# Surface energy, work function and mean nearest-neighbour distance, computed for films that contain oxygen

Here are 10 films that contain oxygen, and for each one we've got the surface energy, work function and mean nearest-neighbour distance, computed with r2SCAN+D3(BJ) using the unnamed plane-wave code.

```
crystal,crystal structure,film,surface energy (J/m²),work function (eV),mean nearest-neighbour distance (Å)
Sc6In2O(111),Fm-3m,15.4 Å,1.542,3.894,2.4205
Zr3O2(10-11),R-3c,13.8 Å,2.126,2.917,2.2014
Ti6NO2(11-20),P-31m,10.2 Å,3.222,3.536,2.0343
AuO(110),P2_1/c,10.9 Å,1.364,6.445,2.0085
Sr2Cu3O5(100),Cmmm,3.9 Å,1.295,4.260,1.9840
IrO2(100),P4_2/mnm,11.4 Å,2.646,6.143,1.9455
Rh2O3(0001),R-3c,4.7 Å,1.854,5.167,1.9367
Li2VO2F(100),C2/m,8.8 Å,2.367,3.001,1.9089
CaRu2O6(11-20),P-31m,7.8 Å,1.080,5.127,1.9009
Ti2AlO5(001),Cmcm,4.8 Å,1.837,3.360,1.8078
```

Sorting by mean nearest-neighbour distance doesn't put surface energy in any recognisable order here. Sc6In2O(111) has the largest mean nearest-neighbour distance here, 2.4205 Å. At the other end is Ti2AlO5(001), with 1.8078 Å.